The table below lists the formation energy and maximum zone-centre phonon frequency without LO shift of 12 crystals that contain tungsten, all calculated with PBEsol in the unnamed plane-wave code. These results do not show whether all the crystals here can be made. Some of them exist only on paper.

```json
[
  {"crystal": "AlWCN (P3m1)", "formation energy (eV/atom)": -0.248, "max. phonon at Γ, no LO shift (cm⁻¹)": 760.34},
  {"crystal": "RuW3N4 (P3m1)", "formation energy (eV/atom)": -0.077, "max. phonon at Γ, no LO shift (cm⁻¹)": 739.00},
  {"crystal": "WN (wurtzite)", "formation energy (eV/atom)": -0.213, "max. phonon at Γ, no LO shift (cm⁻¹)": 729.85},
  {"crystal": "TaWMoN3 (R3)", "formation energy (eV/atom)": -0.715, "max. phonon at Γ, no LO shift (cm⁻¹)": 560.95},
  {"crystal": "W2P3 (P-6m2)", "formation energy (eV/atom)": -0.451, "max. phonon at Γ, no LO shift (cm⁻¹)": 549.28},
  {"crystal": "TaWSi2Ge2 (Amm2)", "formation energy (eV/atom)": -0.297, "max. phonon at Γ, no LO shift (cm⁻¹)": 355.36},
  {"crystal": "Al2WMo5 (P-4m2)", "formation energy (eV/atom)": -0.217, "max. phonon at Γ, no LO shift (cm⁻¹)": 354.94},
  {"crystal": "AlW7 (Cmmm)", "formation energy (eV/atom)": 0.007, "max. phonon at Γ, no LO shift (cm⁻¹)": 351.66},
  {"crystal": "Ti2AlW (P4_2/mmc)", "formation energy (eV/atom)": -0.152, "max. phonon at Γ, no LO shift (cm⁻¹)": 323.80},
  {"crystal": "Ta2WGe3 (Cmcm)", "formation energy (eV/atom)": 0.281, "max. phonon at Γ, no LO shift (cm⁻¹)": 281.41},
  {"crystal": "TiCuIrW (P4mm)", "formation energy (eV/atom)": -0.148, "max. phonon at Γ, no LO shift (cm⁻¹)": 276.22},
  {"crystal": "PtIrWMo (Pmm2)", "formation energy (eV/atom)": -0.336, "max. phonon at Γ, no LO shift (cm⁻¹)": 211.65}
]
```

No crystal in the table has a formation energy above that of Ta2WGe3 (0.281 eV/atom) or below that of TaWMoN3 (−0.715 eV/atom). In this table, the maximum zone-centre phonon frequency without LO shift and the formation energy show no clear relation to each other. The maximum zone-centre phonon frequency without LO shift barely differs between Ta2WGe3 (281.41 cm⁻¹) and TiCuIrW (276.22 cm⁻¹). The formation energy does: 0.281 eV/atom against −0.148 eV/atom.